Computed band gaps for a set of crystals of three elements

The band gaps given here for 7 crystals of three elements were obtained by calculation, with PBEsol as the method and Quantum ESPRESSO as the code. The structures used here were relaxed beforehand with r2SCAN+D3(BJ), a separate method from the one used for the properties. The mean atomic mass is not a calculated result. It follows directly from the chemical formula.

| crystal | mean atomic mass (u) | band gap (eV) |
|---|---|---|
| Hf2Se3S (P3m1) | 104.33 | 0.4 |
| AlHO2 (Cmc2_1) | 15.00 | 5.5 |
| Al3InSe4 (P1) | 63.96 | 1.2 |
| In4Se3S (P3m1) | 91.03 | 0.4 |
| Al4Se3S (P3m1) | 47.11 | 1.1 |
| AlIn3Se4 (P1) | 85.92 | 1.1 |
| Pd3P2S8 (P-3m1) | 49.05 | 1.4 |

The two properties tend to move in opposite directions: where the band gap is larger, the mean atomic mass is usually lower. One exception is Al3InSe4 compared with Al4Se3S. Although the band gap of Al3InSe4 is larger, at 1.2 eV against 1.1 eV, its mean atomic mass of 63.96 u is higher than the 47.11 u of Al4Se3S. A mean band gap of 0.8 eV is found for the 4 crystals that contain sulfur, and one of 2.6 eV for the remaining crystals.